**Calculated effective electron mass and minimum direct gap, crystals that contain oxygen**

The table below lists the effective electron mass and minimum direct gap of 19 crystals that contain oxygen, all calculated with LDA in VASP. Structures used here came from an earlier relaxation with PBEsol.

| crystal | structure | electron mass (mₑ) | minimum direct gap (eV) |
|---|---|---|---|
| ZnCdW2O8 | P2 | 1.789 | 2.894 |
| TaVO5 | Pmc2_1 | 1.638 | 1.860 |
| LaLuTa2O8 | C2 | 1.406 | 3.953 |
| BaZrAl2O6 | R32 | 1.145 | 3.089 |
| LuTaO4 | Pmn2_1 | 0.979 | 4.478 |
| Ti2N2O | Cmc2_1 | 0.899 | 2.103 |
| Zr2SnO6 | C2 | 0.866 | 3.693 |
| La2AlGaO6 | I4/m | 0.603 | 3.616 |
| Li2TaNbO6 | R-3 | 0.601 | 2.941 |
| ScAlO3 | cubic perovskite | 0.589 | 2.218 |
| Y3AlO6 | R3 | 0.548 | 4.608 |
| RbBe2BO3F2 | R32 | 0.542 | 5.818 |
| Sr4SnPbO8 | C2/m | 0.497 | 2.222 |
| Mg2ZrTiO6 | Pmm2 | 0.494 | 2.950 |
| BaCaHf2O6 | P4/mmm | 0.464 | 3.768 |
| Sr4GeSnO8 | C2/m | 0.376 | 2.828 |
| MoTe2O9 | Cmmm | 0.374 | 1.651 |
| ScInO3 | R32 | 0.352 | 3.097 |
| Cu4SO | P-43m | 0.176 | 1.167 |

Comparing the minimum direct gap with the effective electron mass gave no clear pattern for this set.